**Calculated minimum direct gap, layer spacing and electron affinity of sheets that contain bromine**

Using rev-vdW-DF2 calculations run in Quantum ESPRESSO, the minimum direct gap, layer spacing and electron affinity were determined for 7 sheets that contain bromine. The results are shown below.

```
crystal	form	minimum direct gap (eV)	layer spacing (Å)	electron affinity (eV)
CdBr2	parallel, Br over Br	2.964	7.0054	4.383
PbBr2	parallel, Br over Br	2.849	7.2308	4.452
PbBrF	2 layers	2.742	7.8787	4.502
InBr3	3 layers	2.540	6.3544	4.880
SnPbBr4	2 layers	2.388	6.4014	4.493
Ge2PBr	2 layers	1.180	11.0487	4.519
GePbPBr	2 layers	0.965	11.5431	4.796
```

The two ends of the range in electron affinity are marked by InBr3, with 4.880 eV, and by CdBr2, with 4.383 eV. On the whole, the minimum direct gap runs against the electron affinity, with crystals of larger electron affinity mostly showing a smaller minimum direct gap. The trend does not hold for every pair. For InBr3 the electron affinity is 4.880 eV, larger than the 4.519 eV of Ge2PBr, but the minimum direct gap of InBr3 is 2.540 eV, which is larger than the 1.180 eV found for Ge2PBr. The electron affinity is nearly identical for PbBrF and Ge2PBr, at 4.502 eV and 4.519 eV, but their minimum direct gap differs markedly, being 2.742 eV and 1.180 eV respectively.